For 11 crystals with the zinc-blende structure, the band gap, shear modulus, bulk modulus and mean nearest-neighbour distance were determined by calculation. The method was optB86b-vdW and the code was VASP.

| crystal | band gap (eV) | shear modulus (GPa) | bulk modulus (GPa) | mean nearest-neighbour distance (Å) |
|---|---|---|---|---|
| AlN | 3.34 | 121.6 | 198.80 | 1.901 |
| GaN | 1.67 | 104.5 | 180.83 | 1.957 |
| TaC | 0.00 | 79.9 | 230.91 | 2.086 |
| InN | 0.00 | 49.9 | 127.69 | 2.174 |
| AlP | 1.61 | 47.0 | 85.25 | 2.377 |
| SiGe | 0.59 | 53.7 | 76.00 | 2.425 |
| AlAs | 1.48 | 38.8 | 69.86 | 2.472 |
| CdSe | 0.43 | 13.6 | 49.18 | 2.663 |
| GaSb | 0.00 | 28.8 | 48.22 | 2.668 |
| AlSb | 1.24 | 28.4 | 51.81 | 2.685 |
| CdTe | 0.56 | 12.5 | 38.63 | 2.839 |

The highest shear modulus in the table belongs to AlN (121.6 GPa), and the lowest to CdTe (12.5 GPa). In broad terms, the shear modulus tends to be lower where the mean nearest-neighbour distance is larger. Comparing SiGe with InN illustrates a departure from the trend. With a mean nearest-neighbour distance of 2.425 Å against 2.174 Å, SiGe might be expected to follow the pattern, yet its shear modulus of 53.7 GPa is higher than the 49.9 GPa found for InN.